Crystals of three elements and their calculated Drude plasma energy, longitudinal speed of sound and density of states near the Fermi level

The Drude plasma energy, longitudinal speed of sound and density of states near the Fermi level of 7 crystals of three elements are listed in the table below. All values were calculated at the PBE level with VASP.

```
crystal  structure  Drude plasma energy (eV)  longitudinal speed of sound (km/s)  DOS within 0.2 eV of the Fermi level (states/eV per atom)
TaInO2       P-6m2                     4.506                                4.23                                                        0.3
Al2CuAg       Imm2                     6.622                                4.91                                                        0.3
Ca3GeP       Pm-3m                     2.289                                5.22                                                        0.9
TaWMo2        P2/m                     6.691                                5.37                                                        0.4
Ti2AlCu       Pmmm                     4.532                                6.11                                                        1.0
ZrHfN2      P4/mmm                     8.896                                6.69                                                        0.3
ZrTi2N3       Immm                     6.779                                8.86                                                        0.4
```

In most cases, the longitudinal speed of sound is higher where the Drude plasma energy is higher. This tendency does not hold for TaInO2 and Ca3GeP. Although TaInO2 has the higher Drude plasma energy of the two (4.506 eV against 2.289 eV), its longitudinal speed of sound, 4.23 km/s, is lower than that of Ca3GeP, 5.22 km/s. A similar Drude plasma energy does not imply a similar longitudinal speed of sound, as shown by TaInO2 (4.506 eV, 4.23 km/s) and Ti2AlCu (4.532 eV, 6.11 km/s).